The maximum atomic spin moment and defect formation energy given here for 11 phosphorus vacancies were obtained by calculation, using PBEsol as implemented in Quantum ESPRESSO.

| crystal | crystal structure | defect | max. spin moment of an atom (μB) | defect formation energy (eV) |
|---|---|---|---|---|
| LaCo2P2 | I4/mmm | P vacancy, cell of 24 atoms | 0.00 | 3.3 |
| Al2PN | P3m1 | P vacancy, −2% biaxial strain in the (0001) plane, cell of 35 atoms | 0.06 | 0.7 |
| GaAlP2 | P3m1 | P vacancy (next to 3 Al and 1 Ga), cell of 35 atoms | 0.09 | 3.9 |
| Al4GaP5 | Cm | P vacancy (site 2 of 5), cell of 29 atoms | 0.10 | 4.0 |
| Al3Ga2P5 | Cm | P vacancy (site 4 of 5), cell of 29 atoms | 0.10 | 4.0 |
| AgPS3 | C2/m | P vacancy, cell of 29 atoms | 0.15 | 1.8 |
| CsSbP2O8 | P-3 | P vacancy, cell of 35 atoms | 0.34 | 11.1 |
| NbPO5 | P4/nmm | P vacancy, cell of 27 atoms | 0.98 | 16.0 |
| LaYP2O8 | I-4m2 | P vacancy (site 2 of 2), cell of 35 atoms | 1.24 | 16.4 |
| CaFe2AsP | I4mm | P vacancy, cell of 24 atoms | 1.66 | 4.6 |
| MnP2O6 | P-31m | P vacancy, cell of 26 atoms | 2.59 | 7.7 |

The defect formation energy and the maximum atomic spin moment tend to go together in this table: a higher defect formation energy usually comes with a larger maximum atomic spin moment. Compare the P vacancy in GaAlP2 with the P vacancy in AgPS3. Although the P vacancy in GaAlP2 has the higher defect formation energy (3.9 eV, against 1.8 eV for the P vacancy in AgPS3), its maximum atomic spin moment of 0.09 μB is smaller than the 0.15 μB of the P vacancy in AgPS3. Another case is the P vacancy in CsSbP2O8, whose defect formation energy of 11.1 eV is higher than the 4.6 eV of the P vacancy in CaFe2AsP, while its maximum atomic spin moment, 0.34 μB, is smaller than the 1.66 μB of the P vacancy in CaFe2AsP. The mean maximum atomic spin moment is 1.29 μB for the 4 crystals that contain oxygen and 0.31 μB for all the others. Defect energies are given for neutral defects, with atoms exchanged with the pure elements.